We run the unnamed code with r2SCAN+SOC on 8 films with (010) faces and report their calculated work function and density of states near the Fermi level in the table. We take the crystal structures as relaxed with PBEsol and do not relax them again.

```
crystal          crystal structure                    film  work function (eV)  DOS within 0.2 eV of the Fermi level (states/eV per atom)
AuPd2P(010)                      –  7 Å, Au at the surface                5.02                                                       0.35
PtIrSiGe(010)               Pmc2_1                  18.2 Å                4.88                                                       0.17
WMo(010)                      Cmmm                   8.9 Å                4.79                                                       0.74
CuAuSb(010)                   Pmm2                   6.3 Å                4.75                                                       0.43
Ta2Mo2AsP3(010)                 Cm                   5.0 Å                4.63                                                       0.72
AgMo(010)                   P2_1/m                   8.2 Å                4.43                                                       0.56
TaWSi4(010)                   Cmmm                   8.0 Å                4.33                                                       0.34
W3Si5Ge(010)                  Fmm2                   6.8 Å                4.33                                                       0.61
```

Of all entries, WMo(010) has the highest density of states near the Fermi level, at 0.74 states/eV per atom, and PtIrSiGe(010) has the lowest, at 0.17 states/eV per atom. Sorting by the work function leaves the density of states near the Fermi level without any clear pattern.